Poisson's ratio, Debye temperature and effective electron mass in crystals that contain strontium

The table lists Poisson's ratio, Debye temperature and effective electron mass for 13 crystals that contain strontium. All values were calculated with PBE in the unnamed plane-wave code.

| crystal | structure | Poisson's ratio | elastic Debye temperature (K) | electron mass (mₑ) |
|---|---|---|---|---|
| Sr6GaN5 | P6_3/mcm | 0.300 | 304 | 0.286 |
| Sr3MgNb2O9 | P-3m1 | 0.259 | 542 | 0.699 |
| BaSr2MgGe2O8 | P-3m1 | 0.257 | 434 | 0.383 |
| Ba2SrZr2SnO9 | Cmmm | 0.252 | 511 | 0.770 |
| BaSrHfTiO6 | F-43m | 0.249 | 529 | 0.665 |
| BaSrHfTiO6 | Pmmm | 0.246 | 531 | 0.678 |
| Sr6AlGaN6 | P-6 | 0.246 | 354 | 0.190 |
| BaSrHf2O6 | P4/mmm | 0.244 | 479 | 0.489 |
| SrTiO3 | cubic perovskite | 0.236 | 670 | 0.580 |
| Ba2SrTi3O9 | P-3m1 | 0.235 | 613 | 0.601 |
| BaSrTi2O6 | Fm-3m | 0.234 | 628 | 0.596 |
| SrHfO3 | P4/mbm | 0.234 | 494 | 0.512 |
| SrMgO2 | Pnma | 0.223 | 444 | 0.356 |

Look at Debye temperature and effective electron mass side by side. A higher Debye temperature usually comes with a larger effective electron mass. Take SrTiO3 and Ba2SrZr2SnO9. SrTiO3 has the higher Debye temperature, 670 K against 511 K. But its effective electron mass is smaller, 0.580 mₑ against 0.770 mₑ. The largest effective electron mass belongs to Ba2SrZr2SnO9 (0.770 mₑ). The smallest effective electron mass belongs to Sr6AlGaN6 (0.190 mₑ). Group the crystals by whether they contain titanium. There are 5 that do, with a mean effective electron mass of 0.624 mₑ. The others have a mean of 0.461 mₑ.